**Calculated surface energy and density of states near the Fermi level of films that contain copper**

The following table reports the surface energy and density of states near the Fermi level of 8 films that contain copper. All values were computed at the PBEsol level with the unnamed plane-wave code.

```
crystal         crystal structure    film  surface energy (J/m²)  DOS within 0.2 eV of the Fermi level (states/eV per atom)
CoNiCu(100)                  I4mm   4.9 Å                  2.526                                                       1.30
NiCu2(010)                   Immm  10.6 Å                  2.184                                                       0.78
Sc3AlCu2(101)              P4/mmm  12.3 Å                  1.742                                                       0.89
CoCuAg(11-20)                P3m1   6.6 Å                  1.494                                                       0.87
CoCuSn2(10-10)              P-3m1  13.8 Å                  1.240                                                       0.69
CoCuSn4(101)               P4/mmm   7.2 Å                  0.679                                                       0.55
CuAuSn8(010)                 C222   5.8 Å                  0.398                                                       0.45
Cu2GeTe3(010)                Imm2  18.8 Å                  0.374                                                       0.18
```

There is a tendency for the surface energy to increase along with the density of states near the Fermi level: crystals with a higher density of states near the Fermi level mostly have a higher surface energy. One departure from the trend involves Sc3AlCu2(101) and NiCu2(010): Sc3AlCu2(101) has the higher density of states near the Fermi level of the two (0.89 states/eV per atom versus 0.78 states/eV per atom) but the lower surface energy (1.742 J/m² versus 2.184 J/m²). The density of states near the Fermi level ranges from 0.18 states/eV per atom for Cu2GeTe3(010) to 1.30 states/eV per atom for CoNiCu(100).